Change in volume per atom and distance to the site's neighbours for platinum-doped crystals

This table holds change in volume per atom and distance to the site's neighbours of 9 platinum-doped crystals, all worked out by calculation in LAMMPS with EAM.

| crystal | crystal structure | defect | change in volume (%) | mean distance to neighbours (Å) |
|---|---|---|---|---|
| Ag | P6_3/mmc | Pt-doped, cell of 36 atoms | -0.7 | 2.86 |
| Au | fcc | Pt-doped, cell of 27 atoms | -0.4 | 2.86 |
| CuAu4 | R-3m | Pt-doped, cell of 35 atoms | -0.4 | 2.84 |
| W | bcc | Pt-doped, cell of 32 atoms | 0.3 | 2.74 |
| Fe2Co3Ni3 | P-4m2 | Pt-doped, cell of 32 atoms | 0.4 | 2.54 |
| NiCu | P4/mmm | Pt-doped, cell of 32 atoms | -0.1 | 2.53 |
| FeNi4 | I4/m | Pt-doped, cell of 30 atoms | 0.3 | 2.53 |
| Fe7Co | Im-3m | Pt-doped, cell of 32 atoms | -0.3 | 2.49 |
| ZrNi2 | cubic Laves | Pt-doped, cell of 24 atoms | 2.2 | 2.48 |

Crystals with a larger distance to the site's neighbours mostly have a smaller change in volume per atom. Pt-doped Fe2Co3Ni3 goes against this. Its distance to the site's neighbours is larger than that of Pt-doped Fe7Co (2.54 Å against 2.49 Å), yet its change in volume per atom is larger (0.4 % against -0.3 %). Pt-doped Fe7Co and Pt-doped ZrNi2 have nearly the same distance to the site's neighbours (2.49 Å and 2.48 Å) but clearly different change in volume per atom: -0.3 % against 2.2 %.